**Calculated electron affinity, ionisation energy and band gap for films with (11-20) faces**

The table below gives the electron affinity, ionisation energy and band gap of 8 films with (11-20) faces, calculated with PBE+D3 in GPAW. The crystal structures were relaxed beforehand with PBE, a different method from the one used for the values here.

```
crystal,crystal structure,film,electron affinity (eV),ionisation energy (eV),band gap (eV)
Sr2IBrCl2(11-20),R3m,7.2 Å,2.1,5.8,3.662
Cd2TeSe(11-20),P3m1,9.1 Å,4.1,5.6,1.460
MgZnCdTe3(11-20),P3m1,6.8 Å,3.6,5.4,1.816
ZnCdTe2(11-20),P3m1,9.0 Å,3.6,5.4,1.769
Ga2PN(11-20),–,"8 Å, N at the surface",4.3,5.1,0.842
GaInAsP(11-20),R3m,8.3 Å,3.9,5.1,1.217
In3SbAsP(11-20),P3m1,8.9 Å,3.8,4.7,0.896
InBSbP(11-20),P3m1,7.9 Å,3.9,4.7,0.796
```

Of the crystals listed, Sr2IBrCl2(11-20) has the largest band gap, at 3.662 eV, and InBSbP(11-20) the smallest band gap, at 0.796 eV. There is a general tendency for the band gap to be larger where the ionisation energy is higher, although the pattern is not strict.

One departure from the trend involves Cd2TeSe(11-20) and MgZnCdTe3(11-20). The ionisation energy is 5.6 eV for Cd2TeSe(11-20) and 5.4 eV for MgZnCdTe3(11-20), whereas the band gap is 1.460 eV and 1.816 eV respectively, so the band gap of Cd2TeSe(11-20) is smaller despite its higher ionisation energy. Averaged over the 4 crystals that contain phosphorus, the band gap is 0.938 eV. For the remaining crystals the average is 2.177 eV.